Surface energy, work function and mean nearest-neighbour distance of selected films that contain silicon

For 12 films that contain silicon we give the surface energy, work function and mean nearest-neighbour distance. All values were computed with PBE using Quantum ESPRESSO 7.5.

| crystal | crystal structure | film | surface energy (J/m²) | work function (eV) | mean nearest-neighbour distance (Å) |
|---|---|---|---|---|---|
| Ti2SiGe(100) | C2/m | 11.1 Å | 1.02 | 3.66 | 2.63 |
| W3SiGe5(010) | Fmm2 | 21.2 Å | 1.59 | 4.35 | 2.62 |
| WSiGe(110) | I4mm | 11.6 Å | 1.96 | 4.35 | 2.57 |
| YVSi2(010) | Pmc2_1 | 10.7 Å | 1.37 | 3.16 | 2.53 |
| TiSiGe(001) | C2/c | 8.7 Å | 1.67 | 3.81 | 2.53 |
| TiPtSiGe(100) | Pmn2_1 | 5.4 Å | 1.48 | 4.51 | 2.52 |
| WMoSi4(010) | Pmmn | 3.9 Å | 2.34 | 4.49 | 2.51 |
| PdSi(001) | P2_13 | 4.9 Å | 0.60 | 4.65 | 2.49 |
| TiSi2(010) | Fddd | 4.1 Å | 1.90 | 4.44 | 2.48 |
| TaNiSi2(100) | Pmn2_1 | 8.2 Å | 1.15 | 4.41 | 2.40 |
| VNiSi(110) | half-Heusler | 9.7 Å | 1.93 | 4.67 | 2.32 |
| CoAuSi2(100) | Pmn2_1 | 5.3 Å | 1.28 | 4.62 | 2.28 |

Where the mean nearest-neighbour distance is larger, the work function is mostly smaller. The tendency does not hold for TiPtSiGe(100) and TaNiSi2(100). Although TiPtSiGe(100) has the larger mean nearest-neighbour distance of the two (2.52 Å, 2.40 Å), its work function of 4.51 eV is larger than the 4.41 eV of TaNiSi2(100).

YVSi2(010) (2.53 Å) and TiPtSiGe(100) (2.52 Å) are close in mean nearest-neighbour distance. Their work functions, 3.16 eV and 4.51 eV, are not. Of all the entries, VNiSi(110) has the largest work function, at 4.67 eV. The smallest is that of YVSi2(010), at 3.16 eV.